## The elastic constant C11, elastic constant C12, longitudinal speed of sound and elastic constant C13 of crystals of space group I-42d

The elastic constant C11, elastic constant C12, longitudinal speed of sound and elastic constant C13 of 8 crystals of space group I-42d are shown below. They were computed with UPET 0.3.1 at the PET-MAD-S 1.6 level.

| crystal | C11 (GPa) | C12 (GPa) | longitudinal speed of sound (km/s) | C13 (GPa) |
|---|---|---|---|---|
| SiPbC2 | 251 | 103.83 | 6.13 | 114.75 |
| CaLa2Se4 | 111 | 24.47 | 4.08 | 30.02 |
| GaCuS2 | 105 | 64.58 | 5.29 | 65.85 |
| GaCuSe2 | 87 | 52.27 | 4.27 | 52.58 |
| GaCuTe2 | 71 | 41.97 | 3.77 | 41.59 |
| YCuS2 | 69 | 62.94 | 4.46 | 63.04 |
| ScAgS2 | 62 | 51.61 | 4.21 | 53.54 |
| TlAgS2 | 61 | 48.67 | 3.38 | 48.82 |

Of the crystals in the table, SiPbC2 has the highest elastic constant C13, at 114.75 GPa. CaLa2Se4 has the lowest, at 30.02 GPa. The table shows a tendency. The higher the elastic constant C12, the higher the elastic constant C13, in most cases. GaCuSe2 goes against this tendency when set beside ScAgS2. Its elastic constant C12 is higher (52.27 GPa against 51.61 GPa). Its elastic constant C13 is lower (52.58 GPa against 53.54 GPa). Only one element changes in the series GaCuS2 65.85 GPa, GaCuSe2 52.58 GPa, GaCuTe2 41.59 GPa. Each step down the group lowers the elastic constant C13.